### Crystals of space group Pm-3m that contain fluorine, calculated band gap, electronic permittivity and lattice parameter a

The band gap, electronic permittivity and lattice parameter a given here for 18 crystals of space group Pm-3m that contain fluorine were calculated, with PBE as the method and VASP 6.6.1 as the code. The mean atomic mass is listed for reference and follows from the formula, not from any calculation.

| crystal | mean atomic mass (u) | band gap (eV) | electronic relative permittivity | a (Å) |
|---|---|---|---|---|
| NaLi3F4 | 14.98 | 7.64 | 1.983 | 4.28 |
| Ca3PF3 | 29.74 | 2.34 | 3.518 | 5.30 |
| BaSr3F8 | 46.01 | 6.51 | 2.253 | 5.96 |
| Mg3CdF8 | 28.11 | 4.57 | 2.277 | 5.13 |
| CaMg3F8 | 22.08 | 6.09 | 2.163 | 5.13 |
| Sr3CdF8 | 43.94 | 4.74 | 2.352 | 5.77 |
| Ca3PbF8 | 39.95 | 5.08 | 2.527 | 5.64 |
| Na4Br3F | 43.83 | 4.16 | 2.585 | 5.83 |
| Mg3PbF8 | 36.01 | 4.18 | 2.501 | 5.29 |
| Na3LiF4 | 18.99 | 6.43 | 1.889 | 4.58 |
| Sr3CaF8 | 37.91 | 6.71 | 2.228 | 5.78 |
| Ba3PbF8 | 64.26 | 5.43 | 2.555 | 6.18 |
| Zn3CdF8 | 38.38 | 2.99 | 2.826 | 5.19 |
| Ca3MgF8 | 24.71 | 6.35 | 2.237 | 5.39 |
| Ba3CdF8 | 56.37 | 4.51 | 2.463 | 6.05 |
| Sr3PbF8 | 51.84 | 5.24 | 2.474 | 5.90 |
| Ca3CdF8 | 32.05 | 4.92 | 2.374 | 5.51 |
| Ba3CaF8 | 50.34 | 6.07 | 2.336 | 6.06 |

Of all entries, Ba3PbF8 has the largest lattice parameter a (6.18 Å), while NaLi3F4 has the smallest (4.28 Å). In most cases, the crystal with the larger lattice parameter a also has the higher mean atomic mass. An example that does not fit is Ca3MgF8, whose lattice parameter a (5.39 Å) is larger than that of Zn3CdF8 (5.19 Å), although its mean atomic mass (24.71 u) is lower than that of Zn3CdF8 (38.38 u). The series Mg3PbF8 5.29 Å, Ca3PbF8 5.64 Å, Sr3PbF8 5.90 Å, Ba3PbF8 6.18 Å replaces one element by the next heavier member of its group, and the lattice parameter a grows each time.